Worked example: density and mean nearest-neighbour distance of crystals of space group P3m1

This table gives calculated values of density and mean nearest-neighbour distance for 11 crystals of space group P3m1. The calculations were done with LDA in VASP 6.6.1.

| crystal | density (g/cm³) | mean nearest-neighbour distance (Å) |
|---|---|---|
| Hg8Te4SeS3 | 8.04 | 2.61 |
| ZrCr2MoN4 | 7.83 | 2.07 |
| InAuSeS | 7.07 | 2.48 |
| GaAuSeS | 6.93 | 2.35 |
| AlAuSeS | 6.17 | 2.33 |
| AlIn3As4 | 5.33 | 2.55 |
| Al2Ga4Sb3As3 | 5.09 | 2.49 |
| Al2InN3 | 4.93 | 1.91 |
| AlGa2As3 | 4.87 | 2.43 |
| AlInP2 | 3.78 | 2.40 |
| Si5Ge | 2.91 | 2.35 |

The largest mean nearest-neighbour distance in this table is that of Hg8Te4SeS3, 2.61 Å, while the smallest is that of Al2InN3, 1.91 Å. There is no clear link between the mean nearest-neighbour distance and the density among these crystals. Look at AlAuSeS 2.33 Å, GaAuSeS 2.35 Å, InAuSeS 2.48 Å. Here one element is replaced by the next one down its group each time, and the mean nearest-neighbour distance goes up with every step. Compare AlAuSeS with Si5Ge. Their mean nearest-neighbour distance is almost identical, at 2.33 Å and 2.35 Å, yet the density is 6.17 g/cm³ for AlAuSeS and 2.91 g/cm³ for Si5Ge.